### Density, formation energy and mean nearest-neighbour distance for a set of crystals that contain tin

For 14 crystals that contain tin, density, formation energy and mean nearest-neighbour distance were calculated with SevenNet 0.13.0 at the SevenNet-l3i5 level, and the results are collected below. The column of mean atomic masses follows from each formula and needs no calculation.

```
crystal	structure	density (g/cm³)	mean atomic mass (u)	formation energy (eV/atom)	mean nearest-neighbour distance (Å)
GeSnO4	I-4	3.547	43	-1.47	1.800
Si6SnC5	P31m	3.710	29	0.27	1.852
Ga2SnO4	Ama2	4.881	46	-1.66	1.899
Ge11Sn5	Pm	5.272	87	0.04	2.558
GeSn	zinc blende	5.493	96	0.01	2.658
BaAl2SnO6	R32	5.902	41	-2.30	2.023
GeSn2C	P3m1	5.906	81	0.60	2.384
ZnSnN2	P3m1	6.237	53	0.11	2.071
Sr2HfSnO6	P4/mbm	6.817	57	-2.81	2.188
LiRuSn4	I4/mcm	7.602	97	-0.25	2.829
AuSn2Sb2	C222	8.464	136	0.00	2.901
AuSn2Sb2	Aea2	8.489	136	-0.02	2.874
Hf3SnO8	P-43m	9.583	65	-3.00	2.074
In2Ag2Au3Sn3	Pm	9.855	139	-0.06	2.892
```

Across these crystals, formation energy does not follow density in any obvious way. Among these crystals, GeSn2C has the highest formation energy (0.60 eV/atom) and Hf3SnO8 the lowest (-3.00 eV/atom). The density of BaAl2SnO6 (5.902 g/cm³) is close to that of GeSn2C (5.906 g/cm³), but the formation energy is not: -2.30 eV/atom compared with 0.60 eV/atom. For the rest of the table the mean formation energy is 0.08 eV/atom, whereas the 5 crystals that contain oxygen average -2.25 eV/atom.